**Results for films that contain indium: electron affinity, ionisation energy and band gap**

Calculated with LDA in CP2K, the electron affinity, ionisation energy and band gap of 6 films that contain indium are collected in the table below. Before these calculations, all structures had been relaxed with PBE.

```
crystal               crystal structure    film  electron affinity (eV)  ionisation energy (eV)  band gap (eV)
LaInCu2O4(010)                     C2/m   9.1 Å                   3.264                    4.41           1.15
Al5InN6(10-10)                     P31m   4.8 Å                   4.169                    5.83           1.66
In2CS(11-20)                        R3m   3.8 Å                   4.481                    5.44           0.96
ScInO3(10-10)                  P6_3/mmc  12.0 Å                   4.548                    5.80           1.26
Al3In3Sb2AsP3(10-10)               P31m   6.3 Å                   4.757                    5.29           0.54
AlInO3(11-20)                       R3c   7.8 Å                   5.351                    6.91           1.56
```

At 1.66 eV, the band gap of Al5InN6(10-10) is the largest in the set, and at 0.54 eV, that of Al3In3Sb2AsP3(10-10) is the smallest. Crystals with a larger band gap mostly have a higher ionisation energy as well. The tendency fails for LaInCu2O4(010) and In2CS(11-20). Although LaInCu2O4(010) has the larger band gap, 1.15 eV against 0.96 eV, its ionisation energy of 4.41 eV is lower than the 5.44 eV of In2CS(11-20).